### Table of ionisation energy and band gap for films with (010) faces

For 11 films with (010) faces I calculated the ionisation energy and band gap with PBE0@PBE, using GPAW 26.7.0. The results are in the table below. Before these calculations, the structures had been relaxed with PBEsol.

```
crystal          crystal structure    film  ionisation energy (eV)  band gap (eV)
HfSnS4(010)                     Pc  18.9 Å                   6.847            1.9
SnS(010)                      Pnma   8.0 Å                   5.854            2.3
Ca2ZrSnS6(010)              P2_1/c   3.5 Å                   6.268            2.8
Ga2Se3(010)                     Cc  17.5 Å                   6.303            2.9
Ga5SbAs2P2(010)                 Cm   4.0 Å                   5.983            2.9
InI(010)                      Cmcm   6.2 Å                   5.312            3.3
Zn4SeS3(010)                    Cm   9.6 Å                   7.174            4.3
ZrO2(010)                     Pnma   5.1 Å                   7.312            6.0
ZrHfO4(010)                 P2_1/m   7.2 Å                   7.394            6.3
PbF2(010)                     Pnma   3.9 Å                   8.277            6.6
BaCl2(010)                    Pnma   7.0 Å                   8.457            7.3
```

Where the band gap is larger, the ionisation energy is usually higher too. One exception is InI(010): its band gap is larger than that of HfSnS4(010) (3.3 eV against 1.9 eV), yet its ionisation energy is lower (5.312 eV against 6.847 eV). The largest band gap in the table belongs to BaCl2(010) (7.3 eV), the smallest to HfSnS4(010) (1.9 eV).